Computed longitudinal speed of sound and Debye temperature for crystals that contain platinum

For 11 crystals that contain platinum, the longitudinal speed of sound and Debye temperature have been calculated with PET-OMat-S, using UPET. The results are collected in the table below.

```
crystal      structure  longitudinal speed of sound (km/s)  elastic Debye temperature (K)
Al3CoPtRh         Immm                               5.483                         388.54
FeCo3Ni3Pt        P4mm                               5.263                         411.11
PtIrWMo           Pmm2                               5.202                         388.80
AlCo2Pt         I4/mmm                               4.686                         325.93
AlCu2Pt           R-3m                               4.669                         326.07
Ta5NbPtIr         Pmm2                               4.582                         313.57
Pd3Pt3Si2Ge         Pm                               4.431                         272.49
GaPt9Sn2         P-3m1                               3.929                         236.50
AgPt7            Fm-3m                               3.916                         226.91
CaAgPt4           Cmmm                               3.356                         208.00
BaSrAl2Pt2        Pmm2                               3.075                         143.92
```

The longitudinal speed of sound ranges from 3.075 km/s for BaSrAl2Pt2 to 5.483 km/s for Al3CoPtRh. Where the Debye temperature is higher, the longitudinal speed of sound is usually higher too. The comparison of FeCo3Ni3Pt with Al3CoPtRh runs against this tendency. Although the Debye temperature of FeCo3Ni3Pt is higher, at 411.11 K compared with 388.54 K, its longitudinal speed of sound of 5.263 km/s is lower than the 5.483 km/s of Al3CoPtRh. Taking separately the 3 crystals that contain cobalt, one obtains a mean longitudinal speed of sound of 5.144 km/s. The other crystals give a mean of 4.145 km/s.